Here are 9 films that contain selenium with their band gap and ionisation energy. Every value comes from a PBE calculation in VASP 6.6.1. Structure relaxation was done first, with LDA, and the values here build on those structures.

<table>
<tr><th>crystal</th><th>crystal structure</th><th>film</th><th>band gap (eV)</th><th>ionisation energy (eV)</th></tr>
<tr><td>NaAlSeS(11-20)</td><td>R3m</td><td>9.0 Å</td><td>1.95</td><td>4.8</td></tr>
<tr><td>CdHgSeS(11-20)</td><td>P3m1</td><td>6.3 Å</td><td>1.57</td><td>5.7</td></tr>
<tr><td>MgSnSeS(11-20)</td><td>R3m</td><td>7.8 Å</td><td>1.31</td><td>4.6</td></tr>
<tr><td>Pb3TeSeS(11-20)</td><td>P3m1</td><td>8.6 Å</td><td>1.03</td><td>4.6</td></tr>
<tr><td>Pb2TeSe(11-20)</td><td>R-3m</td><td>8.8 Å</td><td>0.88</td><td>4.7</td></tr>
<tr><td>K2Se3(110)</td><td>Cmc2_1</td><td>17.9 Å</td><td>0.87</td><td>4.2</td></tr>
<tr><td>Li2Bi2Se3S(100)</td><td>Imm2</td><td>14.0 Å</td><td>0.77</td><td>4.8</td></tr>
<tr><td>Ge2SnTe2Se(11-20)</td><td>P3m1</td><td>4.1 Å</td><td>0.64</td><td>4.5</td></tr>
<tr><td>SnPb2TeSe2(110)</td><td>I4/mmm</td><td>9.2 Å</td><td>0.26</td><td>3.9</td></tr>
</table>

Crystals with a larger band gap tend to have a higher ionisation energy as well, though not in every case. The trend fails for MgSnSeS(11-20) and Li2Bi2Se3S(100). MgSnSeS(11-20) leads in band gap, 1.31 eV to 0.77 eV, and yet its ionisation energy of 4.6 eV is lower than the 4.8 eV of Li2Bi2Se3S(100).